In this experiment the work function, surface energy and density of states near the Fermi level of 10 films that contain tantalum were computed with PBEsol, and Quantum ESPRESSO 7.5 was used for all runs. The table collects the results.

```json
[
  {"crystal": "Ta2AsP(100)", "crystal structure": "Imm2", "film": "5.0 Å", "work function (eV)": 4.7, "surface energy (J/m²)": 2.733, "DOS within 0.2 eV of the Fermi level (states/eV per atom)": 0.693},
  {"crystal": "Ta2CoMo(110)", "crystal structure": "Heusler", "film": "6.6 Å", "work function (eV)": 4.7, "surface energy (J/m²)": 2.803, "DOS within 0.2 eV of the Fermi level (states/eV per atom)": 1.006},
  {"crystal": "TaAlNiRu(110)", "crystal structure": "P4mm", "film": "4.2 Å", "work function (eV)": 4.6, "surface energy (J/m²)": 2.112, "DOS within 0.2 eV of the Fermi level (states/eV per atom)": 0.725},
  {"crystal": "TaNbMo2(110)", "crystal structure": "Heusler", "film": "4.5 Å", "work function (eV)": 4.5, "surface energy (J/m²)": 2.948, "DOS within 0.2 eV of the Fermi level (states/eV per atom)": 1.404},
  {"crystal": "TaWN2(11-20)", "crystal structure": "P-6m2", "film": "8.7 Å", "work function (eV)": 4.5, "surface energy (J/m²)": 2.427, "DOS within 0.2 eV of the Fermi level (states/eV per atom)": 0.343},
  {"crystal": "TaNbW2Si8(010)", "crystal structure": "Cmm2", "film": "8.0 Å", "work function (eV)": 4.3, "surface energy (J/m²)": 2.408, "DOS within 0.2 eV of the Fermi level (states/eV per atom)": 0.507},
  {"crystal": "TaMoC2(11-20)", "crystal structure": "P-6m2", "film": "5.9 Å", "work function (eV)": 4.2, "surface energy (J/m²)": 3.337, "DOS within 0.2 eV of the Fermi level (states/eV per atom)": 0.686},
  {"crystal": "TaSiC2(11-20)", "crystal structure": "P3m1", "film": "9.6 Å", "work function (eV)": 4.0, "surface energy (J/m²)": 2.087, "DOS within 0.2 eV of the Fermi level (states/eV per atom)": 0.298},
  {"crystal": "HfTaNbC3(010)", "crystal structure": "Imm2", "film": "9.0 Å", "work function (eV)": 3.5, "surface energy (J/m²)": 1.752, "DOS within 0.2 eV of the Fermi level (states/eV per atom)": 0.225},
  {"crystal": "HfTa2C3(010)", "crystal structure": "Immm", "film": "6.7 Å", "work function (eV)": 3.4, "surface energy (J/m²)": 1.824, "DOS within 0.2 eV of the Fermi level (states/eV per atom)": 0.212}
]
```

The density of states near the Fermi level spans from 0.212 states/eV per atom for HfTa2C3(010) to 1.404 states/eV per atom for TaNbMo2(110). The work function and the density of states near the Fermi level move mostly in the same direction: a larger work function usually goes with a higher density of states near the Fermi level. The tendency does not hold for Ta2AsP(100) compared with TaNbMo2(110). With 4.7 eV its work function is larger than the 4.5 eV of TaNbMo2(110), while its density of states near the Fermi level of 0.693 states/eV per atom is lower than 1.404 states/eV per atom.